### Calculated effective electron mass, effective hole mass, minimum direct gap and electron affinity for sheets that contain sulfur

The table lists effective electron mass, effective hole mass, minimum direct gap and electron affinity for 9 sheets that contain sulfur. All values were calculated with r2SCAN+D3(BJ) in the unnamed plane-wave code.

```
crystal	form	electron mass (mₑ)	hole mass (mₑ)	minimum direct gap (eV)	electron affinity (eV)
ZrHf2TiS8	3 layers	0.6	0.251	0.9	5.647
As2Te2S	3 layers	0.1	1.036	1.0	3.991
ZrHf2Te2S4	2 layers	0.5	0.245	1.2	5.066
ZnGa2S4	2 layers	0.2	0.602	1.8	3.809
InSbS	2 layers	0.2	1.020	1.8	3.652
Pt2Sn3S10	2 layers	0.9	1.309	1.9	4.839
SnS2	2 layers	0.4	0.462	2.1	5.226
GaS	3 layers	0.5	4.824	2.6	3.818
Cu2SO4	single layer	0.9	2.134	2.7	3.012
```

For minimum direct gap, the top value is 2.7 eV, for Cu2SO4. The bottom value is 0.9 eV, for ZrHf2TiS8. There is a tendency here. Crystals with a larger minimum direct gap usually have a larger effective hole mass. Compare SnS2 with As2Te2S. SnS2 has the larger minimum direct gap (2.1 eV against 1.0 eV), but its effective hole mass is smaller (0.462 mₑ against 1.036 mₑ).